Crystals that contain indium and their calculated bulk modulus and band gap

The table lists the bulk modulus and band gap of 10 crystals that contain indium. All values were calculated with optB88-vdW in SIESTA.

```
crystal             bulk modulus (GPa)  band gap (eV)
In4Sb3As (P-43m)                  38.5            0.0
In2SbP (P3m1)                     44.3            0.0
In2SbAs (P-4m2)                   42.4            0.0
GaInSb2 (P-4m2)                   40.8            0.0
InCuBr4 (C2/m)                    22.1            0.3
InCuCl4 (C2/m)                    24.6            0.4
AlIn3N4 (P-43m)                  130.5            0.5
Mg2InAgSe4 (I-42m)                47.6            1.1
InAlN2 (P-4m2)                   148.6            1.2
ScAlInN3 (P3m1)                  193.6            1.7
```

As a rule, a larger band gap goes with a higher bulk modulus in this table. InCuCl4 and In2SbP form an exception. InCuCl4 has the larger band gap of the two, with 0.4 eV against 0.0 eV. Its bulk modulus, however, is lower, with 24.6 GPa against 44.3 GPa. Consider the 3 crystals that contain aluminium. Their bulk modulus has a mean of 157.6 GPa. The other crystals have a mean bulk modulus of 37.2 GPa.